**Results for crystals that contain cobalt: transverse speed of sound and bulk modulus**

This memo covers 11 crystals that contain cobalt. For each one the table gives transverse speed of sound and bulk modulus, as calculated with MEAM in LAMMPS.

| crystal | structure | transverse speed of sound (km/s) | bulk modulus (GPa) |
|---|---|---|---|
| MnFe2Co | P4mm | 2.83 | 177.7 |
| CoNi4 | I4/m | 3.23 | 194.1 |
| CoCu | Amm2 | 2.73 | 178.1 |
| Fe3Co | Fm-3m | 3.14 | 195.8 |
| CoCu2 | C2/m | 2.60 | 172.6 |
| MnCoNi2 | Pmmm | 2.92 | 181.8 |
| CoCu | P-3m1 | 2.72 | 176.7 |
| CoNi5 | C2/m | 3.24 | 195.1 |
| CoNi2 | C2/m | 3.23 | 207.5 |
| MnFe2Co2Ni7 | P2/m | 3.14 | 188.2 |
| Co2Ni5 | Immm | 3.18 | 196.6 |

In most cases a higher transverse speed of sound goes along with a higher bulk modulus. Compare CoNi4 with Fe3Co: CoNi4 has the higher transverse speed of sound, 3.23 km/s against 3.14 km/s, and still its bulk modulus is lower, 194.1 GPa against 195.8 GPa. For bulk modulus, the range runs from 172.6 GPa for CoCu2 up to 207.5 GPa for CoNi2.